### Crystals that contain tungsten: calculated mean nearest-neighbour distance and density of states near the Fermi level

For 13 crystals that contain tungsten, we calculated the mean nearest-neighbour distance and density of states near the Fermi level using r2SCAN-L as implemented in VASP, and the results are collected here. The mean atomic mass is set by the formula, not by the calculations.

| crystal | mean atomic mass (u) | mean nearest-neighbour distance (Å) | DOS within 0.2 eV of the Fermi level (states/eV per atom) |
|---|---|---|---|
| Ti2CuW (P4/mmm) | 85.78 | 2.706 | 1.01 |
| PtW3 (Pm-3n) | 186.65 | 2.591 | 0.93 |
| Ti2NiW (P4/mmm) | 84.57 | 2.673 | 0.92 |
| HfW2N (Cmmm) | 140.04 | 2.159 | 0.69 |
| AlWSe4 (Cmmm) | 87.78 | 2.486 | 0.69 |
| AlWS4 (Cmmm) | 56.51 | 2.352 | 0.60 |
| V2W3C5 (P-6m2) | 71.35 | 2.162 | 0.55 |
| HfW2 (cubic Laves) | 182.06 | 2.843 | 0.42 |
| LaWO4 (Cmmm) | 64.46 | 2.035 | 0.42 |
| TiW3N4 (P-6m2) | 81.93 | 2.154 | 0.39 |
| ScWO4 (Cmmm) | 48.80 | 1.982 | 0.31 |
| AlWO4 (Cmmm) | 45.80 | 1.897 | 0.17 |
| WSi2 (I4/mmm) | 80.00 | 2.595 | 0.08 |

The mean nearest-neighbour distance is largest for HfW2 (2.843 Å) and smallest for AlWO4 (1.897 Å). Crystals with a higher mean atomic mass tend to have a larger mean nearest-neighbour distance as well. Compare HfW2N and WSi2: the mean atomic mass is higher for HfW2N (140.04 u against 80.00 u), while the mean nearest-neighbour distance of HfW2N is smaller (2.159 Å against 2.595 Å). Likewise, PtW3 combines a higher mean atomic mass than Ti2CuW (186.65 u compared with 85.78 u) with a mean nearest-neighbour distance that is smaller (2.591 Å compared with 2.706 Å).